### Results for films that contain strontium: ionisation energy, minimum direct gap and electron affinity

Below are ionisation energy, minimum direct gap and electron affinity for 9 films that contain strontium. All numbers come from our own PBEsol calculations in SIESTA 5.4.2. Before these calculations, another method, PBE, relaxes the crystal structures.

| crystal | crystal structure | film | ionisation energy (eV) | minimum direct gap (eV) | electron affinity (eV) |
|---|---|---|---|---|---|
| SrHfO3(100) | I4/mcm | 5.8 Å | 5.025 | 3.951 | 1.2 |
| Sr4Bi2O(100) | I4/mmm | 10.1 Å | 2.242 | 0.393 | 1.8 |
| SrMg2N2(11-20) | P-3m1 | 3.6 Å | 2.661 | 0.703 | 2.0 |
| SrH2(111) | fluorite | 13.5 Å | 3.794 | 2.744 | 2.6 |
| SrCd2Sb2(11-20) | P-3m1 | 9.6 Å | 3.882 | 0.740 | 3.1 |
| SrSnO3(100) | Pnma | 5.8 Å | 4.883 | 1.763 | 3.2 |
| Sr2HfSnO6(100) | I4/m | 11.5 Å | 5.808 | 2.597 | 3.2 |
| Sr2ZnWO6(010) | P2_1/c | 8.5 Å | 5.428 | 2.158 | 3.3 |
| SrCaTi2O6(100) | I-42m | 8.2 Å | 5.881 | 2.377 | 3.5 |

- The electron affinity spans from 1.2 eV for SrHfO3(100) to 3.5 eV for SrCaTi2O6(100).
- The electron affinity and the ionisation energy tend to rise together here: a larger electron affinity usually comes with a higher ionisation energy.
- Not every pair follows the pattern. For SrH2(111) and SrHfO3(100), the electron affinities are 2.6 eV and 1.2 eV, so SrH2(111) has the larger electron affinity, yet the ionisation energies are 3.794 eV and 5.025 eV, and the ionisation energy of SrH2(111) is the lower one.